Table: mean nearest-neighbour distance, work function, density of states near the Fermi level and surface energy of films that contain hafnium

Below are 12 films that contain hafnium with their mean nearest-neighbour distance, work function, density of states near the Fermi level and surface energy. All values were calculated with r2SCAN in the unnamed code.

| crystal | crystal structure | film | mean nearest-neighbour distance (Å) | work function (eV) | DOS within 0.2 eV of the Fermi level (states/eV per atom) | surface energy (J/m²) |
|---|---|---|---|---|---|---|
| HfTi2CN2(110) | I4/mmm | 6.6 Å | 2.096 | 2.900 | 0.273 | 1.4 |
| HfN(10-10) | NiAs type | 8.1 Å | 2.212 | 3.920 | 0.319 | 2.2 |
| HfNbO4(010) | Pmmn | 5.4 Å | 2.038 | 3.142 | 0.320 | 1.5 |
| HfP(11-20) | P6_3/mmc | 5.4 Å | 2.486 | 4.059 | 0.377 | 1.8 |
| HfTi5N6(100) | C2/m | 12.9 Å | 2.087 | 2.731 | 0.432 | 1.8 |
| HfTa2NbC4(010) | C2/m | 4.8 Å | 2.168 | 3.894 | 0.455 | 3.7 |
| HfNi2Si2(100) | I4/mmm | 3.7 Å | 2.306 | 4.478 | 0.499 | 2.2 |
| HfTiSi3Ge(100) | C2 | 6.4 Å | 2.580 | 4.146 | 0.506 | 1.8 |
| HfMoCN(11-20) | P3m1 | 7.4 Å | 2.103 | 4.061 | 0.509 | 2.8 |
| ZrHfTiN3(11-20) | P3m1 | 4.7 Å | 2.125 | 3.139 | 0.575 | 3.0 |
| HfPtGe2(100) | Pmn2_1 | 7.6 Å | 2.589 | 4.424 | 0.576 | 1.5 |
| HfWN2(11-20) | P-6m2 | 4.4 Å | 2.091 | 4.090 | 0.776 | 2.8 |

The table suggests that the mean nearest-neighbour distance tends to be larger in crystals whose work function is larger, at least as a rule. Take HfWN2(11-20) and HfTa2NbC4(010), which do not fit: the work function of HfWN2(11-20) is larger (4.090 eV, against 3.894 eV for HfTa2NbC4(010)), whilst its mean nearest-neighbour distance is smaller (2.091 Å, against 2.168 Å). Of all the crystals here, HfPtGe2(100) has the largest mean nearest-neighbour distance (2.589 Å) and HfNbO4(010) the smallest (2.038 Å).